### Point defects in crystals that contain sulfur compared by maximum gap near the Fermi level, distance to the site's neighbours and change in volume per atom

Below are the maximum gap near the Fermi level, distance to the site's neighbours and change in volume per atom of 9 point defects in crystals that contain sulfur, all calculated in CP2K at the PBE level.

```
crystal,crystal structure,defect,max. gap near the Fermi level (eV),mean distance to neighbours (Å),change in volume (%)
Ga2HgS4,I-4,"25% Si, +1% biaxial strain in the (001) plane",1.6,2.16,0.18
ZnHgS2,P3m1,11.1% Ga,0.4,2.34,-0.48
ZnCdSeS,Pmm2,"P-doped, cell of 32 atoms",0.8,2.43,0.10
Zn4Te2SeS,Amm2,12.5% Cu,0.4,2.51,-1.62
SnS2,Fd-3m,"In-doped, cell of 24 atoms",1.0,2.66,0.19
WSBr,F-43m,12.5% Te,0.6,2.82,1.44
SnPb4S5,Immm,12.5% Li,0.3,2.89,-4.04
Pb3Se2S,Immm,"Ga-doped, cell of 30 atoms",0.3,3.07,-1.78
SrS,rock salt,"Ba-doped, cell of 32 atoms",2.8,3.13,1.35
```

Crystals with a larger change in volume per atom mostly have a larger maximum gap near the Fermi level as well. Compare WSBr with 12.5% Te and Ga2HgS4 with 25% Si: the change in volume per atom is 1.44 % against 0.18 %, so larger for WSBr with 12.5% Te, but the maximum gap near the Fermi level of WSBr with 12.5% Te, 0.6 eV, is smaller than the 1.6 eV of Ga2HgS4 with 25% Si.